In this section we compare 13 crystals that contain iron. With MACE-MPA-0 in MACE 0.3.16, we calculate their shear modulus, elastic constant C44 and maximum zone-centre phonon frequency without LO shift, which the table lists.

```json
[
  {"crystal": "FeNi2PO6", "structure": "R3", "shear modulus (GPa)": 99, "C44 (GPa)": 88, "max. phonon at Γ, no LO shift (cm⁻¹)": 731.9},
  {"crystal": "FeNi2AsO6", "structure": "R3", "shear modulus (GPa)": 90, "C44 (GPa)": 84, "max. phonon at Γ, no LO shift (cm⁻¹)": 657.7},
  {"crystal": "FeCoSi4", "structure": "R-3m", "shear modulus (GPa)": 41, "C44 (GPa)": 42, "max. phonon at Γ, no LO shift (cm⁻¹)": 315.2},
  {"crystal": "FeNi2Pd", "structure": "R3m", "shear modulus (GPa)": 79, "C44 (GPa)": 75, "max. phonon at Γ, no LO shift (cm⁻¹)": 276.0},
  {"crystal": "FeNi2Rh", "structure": "P3m1", "shear modulus (GPa)": 74, "C44 (GPa)": 63, "max. phonon at Γ, no LO shift (cm⁻¹)": 264.8},
  {"crystal": "CrFe2CoNi8", "structure": "P4/mmm", "shear modulus (GPa)": 106, "C44 (GPa)": 134, "max. phonon at Γ, no LO shift (cm⁻¹)": 262.2},
  {"crystal": "Fe2Co2Ni", "structure": "R3m", "shear modulus (GPa)": 48, "C44 (GPa)": 43, "max. phonon at Γ, no LO shift (cm⁻¹)": 242.6},
  {"crystal": "Fe2Ni3Pt3", "structure": "P-4m2", "shear modulus (GPa)": 89, "C44 (GPa)": 112, "max. phonon at Γ, no LO shift (cm⁻¹)": 238.9},
  {"crystal": "CaFe2Se4", "structure": "spinel", "shear modulus (GPa)": 14, "C44 (GPa)": 26, "max. phonon at Γ, no LO shift (cm⁻¹)": 233.0},
  {"crystal": "MnFe2Co", "structure": "P-6m2", "shear modulus (GPa)": 67, "C44 (GPa)": 52, "max. phonon at Γ, no LO shift (cm⁻¹)": 214.1},
  {"crystal": "MnFeGe4", "structure": "I422", "shear modulus (GPa)": 48, "C44 (GPa)": 31, "max. phonon at Γ, no LO shift (cm⁻¹)": 200.7},
  {"crystal": "KFe2Hg9", "structure": "P6/mmm", "shear modulus (GPa)": 8, "C44 (GPa)": 11, "max. phonon at Γ, no LO shift (cm⁻¹)": 188.1},
  {"crystal": "Fe5CuSe6", "structure": "R-3", "shear modulus (GPa)": 30, "C44 (GPa)": 28, "max. phonon at Γ, no LO shift (cm⁻¹)": 161.1}
]
```

Most crystals follow one pattern here: the higher the maximum zone-centre phonon frequency without LO shift, the higher the shear modulus. Compared with Fe2Ni3Pt3, FeCoSi4 goes against the trend. It has a higher maximum zone-centre phonon frequency without LO shift, 315.2 cm⁻¹ instead of 238.9 cm⁻¹, and still its shear modulus of 41 GPa is lower than the 89 GPa of Fe2Ni3Pt3. The 7 crystals that contain nickel have a mean maximum zone-centre phonon frequency without LO shift of 382.0 cm⁻¹, while the others average 218.7 cm⁻¹. The highest maximum zone-centre phonon frequency without LO shift we find is that of FeNi2PO6, 731.9 cm⁻¹, and the lowest maximum zone-centre phonon frequency without LO shift is that of Fe5CuSe6, 161.1 cm⁻¹. With a maximum zone-centre phonon frequency without LO shift of 242.6 cm⁻¹ for Fe2Co2Ni and 238.9 cm⁻¹ for Fe2Ni3Pt3, the two crystals are almost equal in this respect, yet the shear modulus is 48 GPa for Fe2Co2Ni and 89 GPa for Fe2Ni3Pt3.